## Table of single layers with their minimum direct gap, electron affinity and ionisation energy

Below you'll find minimum direct gap, electron affinity and ionisation energy for 7 single layers. These are calculated values (r2SCAN+SOC, run in the unnamed code). Structural relaxation was done separately, with r2SCAN, before any of these values were calculated.

| crystal | minimum direct gap (eV) | electron affinity (eV) | ionisation energy (eV) |
|---|---|---|---|
| HfTe2I2 | 1.28 | 4.09 | 5.3 |
| ZrTe2I2 | 1.17 | 4.29 | 5.4 |
| ThTe3 | 1.16 | 4.69 | 5.6 |
| YTe2I2 | 1.36 | 4.51 | 5.8 |
| LaTe2I2 | 1.42 | 4.56 | 5.9 |
| Hf2SeS3 | 1.33 | 5.05 | 6.3 |
| Zr2SeS3 | 1.24 | 5.25 | 6.4 |

Broadly, the crystals with a larger electron affinity are the ones with a higher ionisation energy, though there are exceptions. One exception is ThTe3 compared with YTe2I2: the electron affinity of ThTe3 is larger (4.69 eV against 4.51 eV), but its ionisation energy is lower, at 5.6 eV against 5.8 eV. The largest electron affinity here belongs to Zr2SeS3, at 5.25 eV. The smallest electron affinity belongs to HfTe2I2, at 4.09 eV. Split the table by whether the crystals contain iodine: the 4 that do average 4.36 eV in electron affinity, the others 5.00 eV.